### How crystals with the zinc-blende structure compare in Fermi velocities

The Fermi velocities shown for these 8 crystals with the zinc-blende structure are calculated values, obtained with PBEsol in Elk. The structures themselves come from an earlier relaxation with LDA. The mean atomic mass column is read off the formula, not computed in the runs.

\begin{tabular}{lrr}
\hline
crystal & mean atomic mass (u) & mean Fermi velocity (×10⁵ m/s) \\
\hline
VN & 32.5 & 2.54 \\
NbN & 53.5 & 3.93 \\
TaGe & 126.8 & 4.03 \\
TaN & 97.5 & 4.07 \\
BiSb & 165.4 & 5.73 \\
ZrN & 52.6 & 6.68 \\
InSi & 71.5 & 7.26 \\
GaSi & 48.9 & 7.90 \\
\hline
\end{tabular}

There is no obvious trend linking Fermi velocity to mean atomic mass among these crystals. A mean Fermi velocity of 4.30 ×10⁵ m/s for the 4 crystals that contain nitrogen stands against 6.23 ×10⁵ m/s for all the others. Replacing one element, step by step, by the one below it in the same group raises the Fermi velocity throughout: VN 2.54 ×10⁵ m/s, NbN 3.93 ×10⁵ m/s, TaN 4.07 ×10⁵ m/s.